## Formation energy, density and mean nearest-neighbour distance for a set of crystals of space group R3m that contain arsenic

Here we list formation energy, density and mean nearest-neighbour distance for 11 crystals of space group R3m that contain arsenic. The calculations used MACE-MPA-0 and were run in MACE. Unlike the other values, the mean atomic mass does not come from the calculations. It is fixed by the formula.

```
crystal       formation energy (eV/atom)  density (g/cm³)  mean nearest-neighbour distance (Å)  mean atomic mass (u)
Al3Sb2As3P2                      -0.1441              3.9                               2.4909                 61.12
Al4As3P                          -0.5139              3.3                               2.4392                 45.46
GaAl3As4                         -0.4540              4.0                               2.4771                 56.29
Ga3In2As5                        -0.2803              5.2                               2.5251                 81.34
Al3InAs3P                        -0.4183              3.9                               2.4687                 56.44
GaB3As4                           0.0688              5.3                               2.1217                 50.23
Al3Ga2Sb2As3                     -0.2920              4.4                               2.5186                 68.87
Al2Ga2AsN3                       -0.6946              4.8                               2.0178                 38.79
V2MnCoAs2                        -0.3099              7.0                               2.3744                 60.93
Hg2AsI                           -0.1325              7.1                               2.7183                150.75
YAsO3                            -2.5483              3.9                               1.9037                 42.36
```

The highest formation energy belongs to GaB3As4 (0.0688 eV/atom). The lowest formation energy belongs to YAsO3 (-2.5483 eV/atom). The table shows a trend. Where the mean atomic mass is higher, the formation energy is mostly higher. Compare Al3Ga2Sb2As3 and GaB3As4. Al3Ga2Sb2As3 has the higher mean atomic mass, 68.87 u against 50.23 u. But its formation energy is lower, -0.2920 eV/atom against 0.0688 eV/atom.